### Table: c-axis lattice thermal conductivity at 300 K, transverse speed of sound and bulk modulus for crystals that contain antimony

What follows are 7 crystals that contain antimony with their c-axis lattice thermal conductivity at 300 K, transverse speed of sound and bulk modulus. Every value comes from our own PBEsol calculations in VASP.

```
crystal      structure  c-axis lattice thermal conductivity at 300 K (W/(m K))  transverse speed of sound (km/s)  bulk modulus (GPa)
AlGaIn2Sb4         R3m                                                     9.3                              2.11               46.89
Al3InSb2As2      P-4m2                                                    15.9                              2.60               58.23
In3SbP2          I-4m2                                                     8.5                              2.25               56.60
Ga2SbP           P-4m2                                                    20.9                              2.78               64.51
ZnSnSb2          I-42d                                                    10.4                              2.04               47.24
InAlSb2           P3m1                                                     9.0                              2.19               47.78
Ca3Sb2           P-3m1                                                     2.1                              2.10               36.09
```

Of all the entries, Ga2SbP has the highest bulk modulus, at 64.51 GPa, and Ca3Sb2 has the lowest, at 36.09 GPa. There is a rough trend in the table: a higher bulk modulus mostly comes with a higher transverse speed of sound. Take ZnSnSb2 (bulk modulus 47.24 GPa, transverse speed of sound 2.04 km/s) and AlGaIn2Sb4 (bulk modulus 46.89 GPa, transverse speed of sound 2.11 km/s). The first has the higher bulk modulus, but its transverse speed of sound is lower, which goes against the trend.